The volume per atom and density of crystals that contain hafnium

Using SevenNet-l3i5 in SevenNet, we calculated the volume per atom and density of 11 crystals that contain hafnium, and the results are collected in the table below. The figure for mean atomic mass is no product of the calculations: the formula fixes it.

```
crystal               mean atomic mass (u)  volume per atom (Å³)  density (g/cm³)
Hf2MnCo (Heusler)                   117.71                 15.61            12.52
HfNbCN (P2/m)                        74.35                 11.60            10.64
HfTa3O8 (Immm)                       70.78                 12.23             9.61
Hf2TiPb3O9 (P4/mmm)                  78.03                 13.80             9.39
HfSn3O8 (Pmmm)                       55.22                 11.24             8.16
Hf2VWO8 (C222)                       59.98                 13.56             7.34
Zr2HfSnO8 (I-4)                      50.64                 11.75             7.16
Zr3Hf3Al6C10 (P-3m1)                 49.60                 12.18             6.76
HfSi4PbN8 (P1)                       43.58                 11.41             6.34
ZrHfSi2O8 (P422)                     37.82                  9.96             6.31
HfTiNb2O8 (Cmm2)                     45.01                 12.06             6.20
```

As a loose trend, the mean atomic mass is higher in those crystals whose volume per atom is larger. The trend is not without exceptions. The volume per atom of Zr3Hf3Al6C10 is larger than that of HfNbCN, 12.18 Å³ compared with 11.60 Å³, but the mean atomic mass of Zr3Hf3Al6C10 is lower: 49.60 u against 74.35 u. A further exception comes from HfTiNb2O8 and HfSn3O8. The volume per atom of HfTiNb2O8 is larger, 12.06 Å³ compared with 11.24 Å³, but its mean atomic mass of 45.01 u is lower than the 55.22 u found for HfSn3O8. For volume per atom, Hf2MnCo sits at the upper end of the table with 15.61 Å³ and ZrHfSi2O8 at the lower end with 9.96 Å³.